I have now computed formation energy and volume per atom for 20 crystals that contain lead with PET-MAD-S 1.6, running UPET 0.3.1, and the results are collected in the following table. The mean atomic mass in the table is not a calculated result. It follows directly from the formula of each crystal.

```
crystal               mean atomic mass (u)  formation energy (eV/atom)  volume per atom (Å³)
ZnPbF4 (Cmc2_1)                      58.10                      -2.606                 13.97
Si3Ge2PbC2 (Pmm2)                    57.59                       0.392                 18.20
Al3Pb (Cu3Au type)                   72.04                       0.334                 20.12
Zn6HgPbS8 (P3m1)                     66.03                      -0.821                 21.78
MgHg3Pb2S6 (P4/mmm)                 102.74                      -0.513                 22.74
Ge5Pb3 (C222)                       123.09                       0.303                 24.10
CdPb3S4 (R-3m)                      107.78                      -0.706                 24.98
Zr2CdPbS6 (Pmm2)                     69.44                      -1.165                 26.47
Mg2Pb (antifluorite)                 85.27                      -0.171                 26.67
Si5Pb3 (Amm2)                        95.25                       0.349                 27.04
Pb4SeS3 (Pm-3m)                     125.49                      -0.693                 27.47
Sn3Pb (I-42d)                       140.83                       0.123                 29.09
Hg3Pb2S5 (I-4m2)                    117.65                      -0.302                 29.54
PbBi2Te2S2 (I-4m2)                  134.93                      -0.212                 31.01
Pb2TeS (P4/mmm)                     143.51                      -0.526                 31.11
Pb6SeS5 (P-6m2)                     123.54                      -0.571                 33.05
Cd2PbTe2Se (Cm)                     127.70                      -0.561                 33.57
CdPbSe2 (P3m1)                      119.39                      -0.584                 33.75
InPbI3 (Cmcm)                       140.54                      -0.815                 41.62
PbTe (zinc blende)                  167.40                      -0.263                 48.11
```

The formation energy ranges from -2.606 eV/atom for ZnPbF4 to 0.392 eV/atom for Si3Ge2PbC2. Knowing the volume per atom of a crystal here tells me little about its formation energy.